### Crystals that contain germanium: calculated shear modulus and formation energy

For 7 crystals that contain germanium, the table reports the shear modulus and formation energy. All entries come from PET-OMat-S calculations that we run in UPET 0.3.1.

```
crystal     structure  shear modulus (GPa)  formation energy (eV/atom)
Si4Ge7Pb3          Cm                   29                        0.19
SiGeSn2            Cm                   33                        0.08
NiMoSiGe         Pmm2                   51                       -0.15
MnFeNi2Ge2      P-3m1                   54                       -0.20
Co2PdIrGe4         Pm                   55                       -0.27
Co3PtSi3Ge         R3                   68                       -0.43
V2Pd2Si3Ge         Pm                   69                       -0.34
```

The shear modulus and the formation energy run in opposite directions: where the shear modulus is higher, the formation energy is usually lower. V2Pd2Si3Ge and Co3PtSi3Ge illustrate a departure: the shear modulus is 69 GPa for V2Pd2Si3Ge and 68 GPa for Co3PtSi3Ge, but the formation energy of V2Pd2Si3Ge (-0.34 eV/atom) is higher than that of Co3PtSi3Ge (-0.43 eV/atom). With 0.19 eV/atom, Si4Ge7Pb3 reaches the highest formation energy of the set. Co3PtSi3Ge marks the other end with -0.43 eV/atom.